For 14 films with (110) faces that contain selenium, the table gives the mean nearest-neighbour distance, ionisation energy and minimum direct gap that the unnamed code yields at the r2SCAN level.

| crystal | crystal structure | film | mean nearest-neighbour distance (Å) | ionisation energy (eV) | minimum direct gap (eV) |
|---|---|---|---|---|---|
| BiAsSe(110) | Pnma | 7.0 Å | 2.595 | 4.82 | 0.513 |
| Cd2SeS(110) | I-42d | 6.3 Å | 2.515 | 5.99 | 2.012 |
| InAgSe2(110) | I-42d | 12.9 Å | 2.583 | 5.83 | 1.175 |
| CdSe(110) | zinc blende | 4.4 Å | 2.575 | 5.98 | 2.277 |
| SnSeS(110) | Imma | 5.3 Å | 2.521 | 5.94 | 1.365 |
| Pb7SeS6(110) | C2/m | 8.3 Å | 2.714 | 4.86 | 1.494 |
| CdSn4Se5(110) | I4/m | 13.2 Å | 2.731 | 4.35 | 0.882 |
| NaLuSeS(110) | I4_1md | 11.9 Å | 2.660 | 5.14 | 2.525 |
| Pb2SeS(110) | P4mm | 12.3 Å | 2.770 | 4.65 | 1.591 |
| Th5Si5Se4O16(110) | – | 13 Å, Se at the surface | 1.846 | 5.73 | 1.998 |
| Pb7Se2S5(110) | C2/m | 8.2 Å | 2.741 | 4.90 | 1.470 |
| AlAgSe2(110) | I-42d | 4.3 Å | 2.391 | 6.42 | 3.338 |
| La2SeNF(110) | C2/m | 15.1 Å | 2.459 | 4.42 | 2.461 |
| KNaSe(110) | half-Heusler | 12.9 Å | 3.052 | 4.07 | 2.403 |

The table places KNaSe(110) at the top in mean nearest-neighbour distance, with 3.052 Å, and Th5Si5Se4O16(110) at the bottom, with 1.846 Å. Where the mean nearest-neighbour distance is larger, the ionisation energy is usually lower. One exception involves NaLuSeS(110) and La2SeNF(110). The mean nearest-neighbour distance of NaLuSeS(110) is larger (2.660 Å against 2.459 Å), but its ionisation energy is higher (5.14 eV against 4.42 eV).